### Computed surface energy and ionisation energy of films with (010) faces that contain arsenic

Below you will find 17 films with (010) faces that contain arsenic with their surface energy and ionisation energy, all of them computed with PBE in VASP.

```
crystal             crystal structure    film  surface energy (J/m²)  ionisation energy (eV)
Al4As3F3(010)                      Cm   5.9 Å                   0.48                     5.5
AlIn2As2P(010)                     Cm   4.2 Å                   0.45                     5.4
Al2Ga2InAs2P3(010)                 Cm   8.0 Å                   0.65                     5.3
AlGaInAs3(010)                   Imm2   4.2 Å                   0.45                     5.2
Al6SbAs4P(010)                     Cm   6.1 Å                   0.75                     5.1
Ga3AsP2(010)                     Imm2  17.8 Å                   0.74                     5.1
AlIn2As3(010)                      Cc   6.4 Å                   0.58                     5.1
CuAsS(010)                       Pnma   3.8 Å                   0.30                     5.0
AlGaIn3As3N2(010)                  Cm   7.8 Å                   0.39                     5.0
Al3Ga2Sb2As3(010)                  Cm   8.4 Å                   0.55                     5.0
Al2Ga3SbAs4(010)                 Imm2   8.3 Å                   0.56                     4.8
Ga5Sb2As3(010)                     Cm   8.4 Å                   0.47                     4.8
AlGa2Sb2As(010)                  Imm2   6.4 Å                   0.53                     4.7
GaInSbAs(010)                    Pmm2  11.0 Å                   0.40                     4.4
BaGa2As2(010)                  P2_1/c  15.2 Å                   0.73                     4.1
Nb2AsP(010)                        Pc  14.5 Å                   1.86                     4.1
Cs6InAs3(010)                  P2_1/m   9.7 Å                   0.16                     1.9
```

The surface energy ranges from 0.16 J/m² for Cs6InAs3(010) to 1.86 J/m² for Nb2AsP(010). In this table, the surface energy and the ionisation energy are not related in any clear way. For the 5 crystals that contain phosphorus, the average surface energy is 0.89 J/m². For all the others it is 0.47 J/m².